## Calculated values of minimum optical phonon frequency and elastic constant C12 for crystals of three elements

The table below lists the minimum optical phonon frequency and elastic constant C12 of 12 crystals of three elements, which I calculated with CHGNet 0.3.0 in the chgnet package. Unlike the other columns, the mean atomic mass was not calculated but obtained from the formula.

```
crystal,min. optical phonon at Γ (cm⁻¹),mean atomic mass (u),C12 (GPa)
LiZnN (half-Heusler),253,28.78,84.5
LiZnP (half-Heusler),168,34.43,44.6
FeSbO4 (I4_1md),107,40.27,14.6
Zn2SeS (P-4m2),94,60.45,21.6
Ba2SnO4 (I4/mmm),81,65.34,46.1
BaSnO3 (cubic perovskite),72,60.81,74.4
Mn3Co2O5 (R-3m),59,36.27,99.8
Bi2SO2 (I4/mmm),-80,96.40,109.3
CrWO6 (Fm-3m),-158,41.48,87.9
MgCrO3 (cubic perovskite),-245,24.86,144.7
MgTaO3 (cubic perovskite),-275,50.65,105.1
MgVO3 (cubic perovskite),-304,24.65,160.6
```

Crystals with a higher minimum optical phonon frequency tend to have a lower elastic constant C12, although the trend is not without exceptions. For LiZnN and Zn2SeS, the trend is reversed: LiZnN has the higher minimum optical phonon frequency of the two (253 cm⁻¹ and 94 cm⁻¹), but the elastic constant C12 of LiZnN (84.5 GPa) is higher than that of Zn2SeS (21.6 GPa). The 3 crystals that contain magnesium have a mean elastic constant C12 of 136.8 GPa, compared with 64.8 GPa for the others.

Negative entries in the phonon table stand for imaginary frequencies. Where one appears, I take it to mean that the structure is not stable as given.